**Values of mean nearest-neighbour distance and surface energy in films with (001) faces**

The table below lists the mean nearest-neighbour distance and surface energy of 7 films with (001) faces, all calculated with PET-OMAD-S in UPET.

| crystal | crystal structure | film | mean nearest-neighbour distance (Å) | surface energy (J/m²) |
|---|---|---|---|---|
| Pb3Te2Se(001) | Immm | 20.1 Å | 3.077 | 0.363 |
| WMo2(001) | I4/mmm | 18.8 Å | 2.676 | 3.567 |
| Ta2NbGe6(001) | C222 | 20.3 Å | 2.639 | 1.753 |
| ZrTa2C3(001) | Immm | 14.5 Å | 2.201 | 4.094 |
| Li2O(001) | Pnma | 14.6 Å | 1.909 | 0.638 |
| ZnGeO3(001) | Pnma | 10.0 Å | 1.902 | 1.287 |
| LaC2(001) | I4/mmm | 9.8 Å | 1.727 | 0.767 |

Looking at the surface energy, the largest value belongs to ZrTa2C3(001) (4.094 J/m²) and the smallest to Pb3Te2Se(001) (0.363 J/m²). We find no clear relation between the surface energy and the mean nearest-neighbour distance in this table.